### Computed change in volume per atom, density of states near the Fermi level and distance to the site's neighbours of selected point defects in crystals that contain aluminium

For 16 point defects in crystals that contain aluminium, the change in volume per atom, density of states near the Fermi level and distance to the site's neighbours were calculated with PBEsol using the unnamed code. The results are given in the table.

| crystal | crystal structure | defect | change in volume (%) | DOS within 0.4 eV of the Fermi level (states/eV per atom) | mean distance to neighbours (Å) |
|---|---|---|---|---|---|
| Al4NiIr2Ru | R-3m | 25% Fe | -0.521 | 0.52 | 2.56 |
| TiAl4Mo | Amm2 | Si-doped, cell of 36 atoms | -0.412 | 0.60 | 2.78 |
| Al2Cu | I4/mcm | 3.12% Li | -0.108 | 0.34 | 2.91 |
| Mn3Al10 | P6_3/mmc | Ga-doped, cell of 26 atoms | -0.044 | 0.52 | 2.80 |
| TaAl5Rh4 | P4/mmm | Ge-doped, cell of 40 atoms | 0.259 | 0.37 | 2.55 |
| Al6CoNiCu2 | P3m1 | Li-doped, cell of 30 atoms | 0.579 | 0.24 | 2.58 |
| Sr2AlMoO6 | Fm-3m | Nb-doped, cell of 40 atoms | 0.628 | 0.31 | 1.98 |
| AlRu | CsCl type | Mg-doped, cell of 32 atoms | 0.679 | 0.80 | 2.63 |
| Ti2AlC | P6_3/mmc | 12.5% Sn | 0.776 | 0.38 | 2.97 |
| NbAl3 | I4/mmm | Hg-doped, cell of 36 atoms | 0.943 | 0.23 | 2.85 |
| Al3Ni | Cmmm | 12.5% Pd | 0.993 | 0.42 | 2.75 |
| AlAu4 | R-3m | In-doped, cell of 35 atoms | 1.293 | 0.31 | 2.90 |
| AlPt3 | Cu3Au type | Sn-doped, cell of 32 atoms | 1.345 | 0.56 | 2.80 |
| TiAl3 | I4/mmm | 4.17% In | 1.442 | 0.39 | 2.86 |
| Al6Cu3IrRu4 | Amm2 | 8.33% Sn | 2.219 | 0.50 | 2.58 |
| Al3CoNi2 | P-3m1 | 25% Au | 6.260 | 0.55 | 2.61 |

Sorting the crystals by change in volume per atom does not produce any clear ordering in distance to the site's neighbours. The mean distance to the site's neighbours is 2.87 Å over the 3 entries that contain titanium and 2.65 Å over all other entries.